Young's modulus, longitudinal speed of sound and transverse speed of sound across crystals that contain palladium

We now look at 12 crystals that contain palladium. Their Young's modulus, longitudinal speed of sound and transverse speed of sound, as given below, come from MEAM calculations carried out in LAMMPS 22 Jul 2025. The mean atomic mass is not a calculated result. It follows directly from the chemical formula.

| crystal | mean atomic mass (u) | Young's modulus (GPa) | longitudinal speed of sound (km/s) | transverse speed of sound (km/s) |
|---|---|---|---|---|
| Ni6Pd (Immm) | 65.5 | 212 | 5.6 | 2.93 |
| Ni5Pd2 (C2/m) | 72.3 | 188 | 5.4 | 2.68 |
| Ni2Pd (P-3m1) | 74.6 | 192 | 5.3 | 2.70 |
| Ni2Pd (Immm) | 74.6 | 186 | 5.3 | 2.64 |
| Co5Pd3 (C2/m) | 76.7 | 278 | 6.4 | 3.23 |
| FePd (R-3m) | 81.1 | 130 | 4.9 | 2.20 |
| NiPd (C2/m) | 82.6 | 167 | 5.1 | 2.43 |
| NiPd (P4/nmm) | 82.6 | 176 | 5.1 | 2.49 |
| NiPd3 (Cu3Au type) | 94.5 | 154 | 4.9 | 2.24 |
| CuPd3 (Cu3Au type) | 95.7 | 139 | 4.7 | 2.09 |
| AlPd8 (I4/mmm) | 97.6 | 127 | 4.7 | 2.01 |
| NiPd5 (P-3m1) | 98.5 | 148 | 4.8 | 2.17 |

The highest Young's modulus in the table belongs to Co5Pd3 (278 GPa). The lowest Young's modulus belongs to AlPd8 (127 GPa). Crystals with a higher Young's modulus mostly have a higher transverse speed of sound as well, although this is a tendency rather than a strict rule. Compare CuPd3 with FePd. Although the Young's modulus of CuPd3 (139 GPa) is higher than that of FePd (130 GPa), the transverse speed of sound of CuPd3 (2.09 km/s) is lower than that of FePd (2.20 km/s).